### Computed distance to the site's neighbours and change in volume per atom of point defects in crystals that contain cadmium

For 8 point defects in crystals that contain cadmium, the distance to the site's neighbours and change in volume per atom were calculated with Stillinger-Weber using LAMMPS 22 Jul 2025, and the results are collected in the table.

| crystal | crystal structure | defect | mean distance to neighbours (Å) | change in volume (%) |
|---|---|---|---|---|
| CdHg2Se2S | Cmc2_1 | Te-doped, cell of 36 atoms | 2.7391 | 1.74 |
| Cd6Se5S | P3m1 | Te-doped, cell of 36 atoms | 2.7409 | 1.19 |
| Zn2CdHgS4 | R3m | Se-doped, cell of 32 atoms | 2.5212 | 0.82 |
| Cd2HgS3 | P3m1 | Se-doped, cell of 36 atoms | 2.5986 | 0.62 |
| ZnCd5Hg2Se8 | Cm | S-doped, cell of 32 atoms | 2.5459 | -0.67 |
| HgCdSe2 | P3m1 | Zn-doped, cell of 32 atoms | 2.5062 | -1.18 |
| CdSe | zinc blende | Zn-doped, cell of 32 atoms | 2.4990 | -1.19 |
| Zn3CdTeS3 | P3m1 | Se-doped, cell of 32 atoms | 2.4558 | -1.63 |

In this set, the distance to the site's neighbours was largest for Te-doped Cd6Se5S, with 2.7409 Å, and smallest for Se-doped Zn3CdTeS3, with 2.4558 Å. Across the table, the change in volume per atom was generally larger for crystals whose distance to the site's neighbours was larger. Comparing Te-doped Cd6Se5S with Te-doped CdHg2Se2S went against the tendency: the distance to the site's neighbours of Te-doped Cd6Se5S was larger (2.7409 Å against 2.7391 Å), yet its change in volume per atom was smaller (1.19 % against 1.74 %). The 3 crystals that contain zinc had a mean distance to the site's neighbours of 2.5076 Å, against 2.6168 Å for the remaining crystals.